**Films that contain germanium, calculated ionisation energy, electron affinity and minimum direct gap**

Below are the calculated ionisation energy, electron affinity and minimum direct gap of 10 films that contain germanium. All values were obtained with PBE in VASP 6.6.1.

```
crystal          crystal structure              film  ionisation energy (eV)  electron affinity (eV)  minimum direct gap (eV)
RbKGeF6(11-20)                P3m1             8.8 Å                     8.0                     2.7                      5.3
SiGe3(11-20)                   R3m   8.0 Å, H-capped                     4.5                     3.4                      1.2
Si2Ge3Sn(010)                 Imm2  18.4 Å, H-capped                     4.2                     3.8                      0.5
GeSn(110)              zinc blende   6.6 Å, H-capped                     4.7                     3.8                      1.0
GeSnSe2(11-20)                 R3m             8.2 Å                     4.8                     3.9                      1.0
Sc2GeTe3Se(100)               Imm2             5.8 Å                     4.9                     4.1                      1.3
GeSn3C2(11-20)                P3m1             7.6 Å                     4.4                     4.1                      0.3
GeTe(11-20)                    R3m             6.3 Å                     4.9                     4.3                      0.7
ZnGeO3(11-20)                  R3c             7.6 Å                     7.2                     5.7                      1.6
GeSnO4(010)                 P2_1/c             7.0 Å                     8.0                     6.4                      1.7
```

The ionisation energy and the minimum direct gap generally rise together across the table. The tendency does not hold for GeTe(11-20) and SiGe3(11-20). The ionisation energy of GeTe(11-20) is higher, 4.9 eV against 4.5 eV, but its minimum direct gap, 0.7 eV, is smaller than that of SiGe3(11-20), 1.2 eV. Of the crystals listed, RbKGeF6(11-20) has the largest minimum direct gap (5.3 eV) and GeSn3C2(11-20) the smallest minimum direct gap (0.3 eV).